### Minimum direct gap, mean nearest-neighbour distance and formation energy of crystals that contain gallium

Below are minimum direct gap, mean nearest-neighbour distance and formation energy of 13 crystals that contain gallium. None of the values is measured. They were computed in the unnamed code with r2SCAN+D3(BJ)-ATM. Mean atomic mass is derived from the formula. It is not an output of the calculations.

```
crystal     structure  minimum direct gap (eV)  mean atomic mass (u)  mean nearest-neighbour distance (Å)  formation energy (eV/atom)
Ga2SiGeO7          Cm                     3.63                  32.0                                 1.71                       -2.24
Ga2O3            Pbcn                     3.47                  37.5                                 1.93                       -2.05
Ga2O3            C2/m                     3.10                  37.5                                 1.86                       -2.12
Ga2O3             R3m                     2.75                  37.5                                 1.94                       -2.03
Al2Ga2InP5       Imm2                     1.72                  46.3                                 2.38                       -0.56
CaGaAsO        P6_3mc                     2.28                  50.2                                 2.12                       -1.82
Al2GaIn2P5        R3m                     1.54                  50.8                                 2.39                       -0.51
Ga7AsP6            Cm                     2.00                  53.5                                 2.36                       -0.51
GaInAg2O4        C2/m                     1.30                  58.0                                 2.04                       -1.32
Ga2AsP         Pmn2_1                     1.67                  61.3                                 2.37                       -0.48
AlGa2As3         Imm2                     1.55                  65.2                                 2.44                       -0.50
GaInSe2         P-6m2                     1.04                  85.6                                 2.54                       -0.65
Ga3InTeSe3       P3m1                     0.82                  86.1                                 2.53                       -0.58
```

No crystal here exceeds Ga2SiGeO7 in minimum direct gap, at 3.63 eV. None falls below Ga3InTeSe3, at 0.82 eV. Sorting by mean atomic mass roughly reverses the order by minimum direct gap. The crystals with a higher mean atomic mass mostly show a smaller minimum direct gap.

Ga2AsP goes against this trend. Its mean atomic mass is higher than that of Al2GaIn2P5, 61.3 u against 50.8 u. Yet its minimum direct gap is larger, 1.67 eV against 1.54 eV. A mean minimum direct gap of 2.75 eV holds for the 6 crystals that contain oxygen. The remaining ones average 1.48 eV.